# Work function and density of states near the Fermi level of films with (110) faces

Each of the 13 films with (110) faces in the table has its work function and density of states near the Fermi level listed, as calculated with HSE06 in the unnamed code. Before these calculations, the structures were relaxed with PBEsol.

```json
[
  {"crystal": "Fe5Os2Si7(110)", "crystal structure": "–", "film": "14 Å, Os at the surface", "work function (eV)": 4.898, "DOS within 0.2 eV of the Fermi level (states/eV per atom)": 0.17},
  {"crystal": "Ta10CuRuW8(110)", "crystal structure": "–", "film": "9 Å, Cu at the surface", "work function (eV)": 4.851, "DOS within 0.2 eV of the Fermi level (states/eV per atom)": 0.56},
  {"crystal": "Ta5RuW4(110)", "crystal structure": "–", "film": "9 Å, Ru at the surface", "work function (eV)": 4.838, "DOS within 0.2 eV of the Fermi level (states/eV per atom)": 0.62},
  {"crystal": "Ta10CoNiMo8(110)", "crystal structure": "–", "film": "9 Å, Ni at the surface", "work function (eV)": 4.772, "DOS within 0.2 eV of the Fermi level (states/eV per atom)": 0.56},
  {"crystal": "Nb2Au3(110)", "crystal structure": "I4/mmm", "film": "6.1 Å", "work function (eV)": 4.404, "DOS within 0.2 eV of the Fermi level (states/eV per atom)": 0.58},
  {"crystal": "Ti7Ru14Si5Sn2(110)", "crystal structure": "–", "film": "15 Å, Sn at the surface", "work function (eV)": 4.275, "DOS within 0.2 eV of the Fermi level (states/eV per atom)": 0.22},
  {"crystal": "In2Te(110)", "crystal structure": "C2/m", "film": "12.4 Å", "work function (eV)": 4.234, "DOS within 0.2 eV of the Fermi level (states/eV per atom)": 0.27},
  {"crystal": "Ti2TaBi(110)", "crystal structure": "–", "film": "12 Å, Bi at the surface", "work function (eV)": 4.213, "DOS within 0.2 eV of the Fermi level (states/eV per atom)": 0.52},
  {"crystal": "ZnAl5Pd6(110)", "crystal structure": "–", "film": "10 Å, Zn at the surface", "work function (eV)": 4.190, "DOS within 0.2 eV of the Fermi level (states/eV per atom)": 0.24},
  {"crystal": "Ti10Ta5Bi3As2(110)", "crystal structure": "–", "film": "12 Å, As at the surface", "work function (eV)": 4.132, "DOS within 0.2 eV of the Fermi level (states/eV per atom)": 0.56},
  {"crystal": "BaZnPdSb2(110)", "crystal structure": "P4/nmm", "film": "7.1 Å", "work function (eV)": 3.893, "DOS within 0.2 eV of the Fermi level (states/eV per atom)": 0.31},
  {"crystal": "Ti8Cr4C3O3(110)", "crystal structure": "–", "film": "7 Å, Cr at the surface", "work function (eV)": 3.382, "DOS within 0.2 eV of the Fermi level (states/eV per atom)": 0.25},
  {"crystal": "Ti8V4C3O3(110)", "crystal structure": "–", "film": "7 Å, V at the surface", "work function (eV)": 3.035, "DOS within 0.2 eV of the Fermi level (states/eV per atom)": 0.27}
]
```

Of all entries, Fe5Os2Si7(110) has the largest work function (4.898 eV) and Ti8V4C3O3(110) the smallest work function (3.035 eV). For these crystals, the work function and the density of states near the Fermi level show no evident connection.